# Results: effective electron mass, band gap and effective hole mass for single layers that contain selenium

For 7 single layers that contain selenium I calculated the effective electron mass, band gap and effective hole mass with LDA, using GPAW. The results are in the table. Structure relaxation was done earlier, with r2SCAN+D3(BJ).

```
crystal	electron mass (mₑ)	band gap (eV)	hole mass (mₑ)
BiSb3Te5Se	0.10	0.738	0.6
BiSb5Te7Se2	0.11	0.622	0.4
GaSe	0.14	1.902	2.6
GaInSe2	0.15	1.436	3.1
Ga4TeSeS2	0.18	1.278	0.2
AlSe	0.32	1.476	0.8
WTeSe	0.36	1.361	0.5
```

GaSe has the largest band gap in the table, 1.902 eV, and BiSb5Te7Se2 has the smallest band gap, 0.622 eV. As a rule in this table, a larger effective hole mass goes together with a larger band gap.

An exception is BiSb3Te5Se: its effective hole mass is larger than that of Ga4TeSeS2 (0.6 mₑ against 0.2 mₑ), yet its band gap is smaller (0.738 eV against 1.278 eV). Mean band gap: 1.000 eV for the 4 crystals that contain tellurium, 1.605 eV for the others.